Calculated density, volume per atom and formation energy for crystals that contain tungsten

Using the unnamed code at the r2SCAN+SOC level, we have calculated the density, volume per atom and formation energy of 10 crystals that contain tungsten, and the table below sets them side by side. The mean atomic mass in the table is not a result of the calculations but follows directly from the formula.

| crystal | structure | density (g/cm³) | volume per atom (Å³) | mean atomic mass (u) | formation energy (eV/atom) |
|---|---|---|---|---|---|
| CdWN2 | P6_3/mmc | 11.9 | 11.31 | 81.1 | −0.162 |
| WMo7N8 | P3m1 | 10.0 | 10.06 | 60.5 | −0.480 |
| CaWS4 | I4_1/a | 4.0 | 24.41 | 58.7 | −1.082 |
| TiNb2WC4 | P3m1 | 7.6 | 12.73 | 58.2 | −0.170 |
| TiTaAl5W | P4/mmm | 7.2 | 15.75 | 68.4 | −0.250 |
| RhIrWMo | Pmmm | 16.3 | 14.69 | 143.7 | −0.243 |
| Ta2AlW | P4_2/mmc | 14.3 | 16.60 | 143.2 | −0.134 |
| AlGaW2S8 | Cm | 5.2 | 19.16 | 60.1 | −0.687 |
| WMoSi2Ge2 | Amm2 | 9.4 | 14.21 | 80.2 | −0.150 |
| W2MoSi6 | Fmmm | 8.7 | 13.39 | 70.2 | −0.350 |

On the whole, crystals with a higher density also tend to have a higher formation energy, although the trend is not without exceptions. WMo7N8 is one case that doesn't fit. Its density of 10.0 g/cm³ is higher than the 7.6 g/cm³ of TiNb2WC4. Its formation energy of −0.480 eV/atom is lower than the −0.170 eV/atom of TiNb2WC4. The formation energy is highest for Ta2AlW, where it reaches −0.134 eV/atom, and lowest for CaWS4, where it comes to −1.082 eV/atom.